### Crystals of four elements: band gap and formation energy

Calculations with PBE, run in ABINIT, supply the band gap and formation energy of the 11 crystals of four elements in the table. Unlike the other columns, the mean atomic mass needs no calculation, since the formula fixes it.

| crystal | mean atomic mass (u) | band gap (eV) | formation energy (eV/atom) |
|---|---|---|---|
| Al3B5P4N4 (Cm) | 19.7 | 0.00 | -0.34 |
| Ca2ZrTiO6 (P4mm) | 31.5 | 3.08 | -3.13 |
| Zr2TiTaSi8 (Cm) | 53.0 | 0.00 | -0.53 |
| Cu2ZnSnS4 (I-42m) | 54.9 | 0.00 | -0.46 |
| Cu2ZnSnS4 (Pmn2_1) | 54.9 | 0.00 | -0.46 |
| MgZr4GeC2 (P-6m2) | 60.7 | 0.00 | -0.68 |
| Zr2HfTiSi4 (Pm) | 65.1 | 0.00 | -0.85 |
| K2ReBr3Cl3 (R3m) | 67.8 | 1.10 | -1.21 |
| GaIn2As2P (P3m1) | 80.0 | 0.00 | -0.27 |
| InSbAsP (Pmm2) | 85.6 | 0.00 | 0.02 |
| Ta2SbPS2 (Cm) | 96.5 | 0.00 | -0.60 |

InSbAsP has the highest formation energy in the table, 0.02 eV/atom, and Ca2ZrTiO6 the lowest, -3.13 eV/atom. The table shows a tendency for the band gap to decrease as the formation energy increases. The 3 crystals that contain titanium have a mean formation energy of -1.50 eV/atom, the others one of -0.50 eV/atom.

Band gaps calculated with PBE are usually smaller than measured ones.